The following table contains the formation energy, minimum optical phonon frequency and maximum zone-centre phonon frequency without LO shift of 9 crystals of space group I4_1/amd. None of the values are measured. They were obtained from calculations with MACE-MPA-0 in MACE.

| crystal | formation energy (eV/atom) | min. optical phonon at Γ (cm⁻¹) | max. phonon at Γ, no LO shift (cm⁻¹) |
|---|---|---|---|
| FeCu | 0.161 | 150.5 | 209 |
| AuO2 | 0.134 | 118.2 | 451 |
| CaLi4N2 | −0.532 | 92.4 | 764 |
| BaLi4N2 | −0.403 | 49.9 | 631 |
| SrAg2O2 | −1.257 | 12.6 | 514 |
| BaLi2O2 | −2.005 | −49.4 | 734 |
| NaReO4 | −1.950 | −51.8 | 971 |
| NbRuN2 | −0.252 | −121.0 | 438 |
| CsNdO2 | −2.312 | −267.1 | 435 |

The values of minimum optical phonon frequency span the interval between CsNdO2, at −267.1 cm⁻¹, and FeCu, at 150.5 cm⁻¹. A higher formation energy usually goes together with a higher minimum optical phonon frequency in this table. A case that does not fit is that of NbRuN2 and SrAg2O2. The formation energy is −0.252 eV/atom for NbRuN2 and −1.257 eV/atom for SrAg2O2, and the minimum optical phonon frequency is −121.0 cm⁻¹ and 12.6 cm⁻¹, so the crystal with the higher formation energy here has the lower minimum optical phonon frequency. Imaginary phonon frequencies are listed in the table as negative numbers. Where such a value appears, the structure is not stable in the form given.